We calculated the band gaps of 12 crystals that contain scandium at the MS2 level with GPAW. The values are listed in the table below. The crystal structures had previously been relaxed with r2SCAN. The mean atomic mass requires no calculation, being determined by the composition of each crystal.

| crystal | structure | band gap (eV) | mean atomic mass (u) |
|---|---|---|---|
| Sc3CoCu2 | P-3m1 | 0.0 | 53.5 |
| ScCu | CsCl type | 0.0 | 54.3 |
| ScAlN2 | P4/mmm | 1.1 | 25.0 |
| ScIn3O6 | R3 | 2.4 | 48.5 |
| ScGaIn2O6 | R3 | 2.6 | 44.0 |
| ScAlO3 | P4/mbm | 2.6 | 24.0 |
| ScAlBN3 | P3m1 | 2.9 | 20.8 |
| ScBiO3 | R3c | 3.2 | 60.4 |
| LaYSc2O6 | P-3m1 | 3.6 | 41.4 |
| YScNb2O8 | P2 | 3.9 | 37.3 |
| LuScTa2O8 | Cm | 3.9 | 59.2 |
| Sc2TiGeO7 | Cm | 4.6 | 29.3 |

The mean band gap is 3.4 eV for the 8 crystals that contain oxygen and 1.0 eV for those that do not. The band gap and the mean atomic mass do not appear to be correlated in any obvious way for these crystals.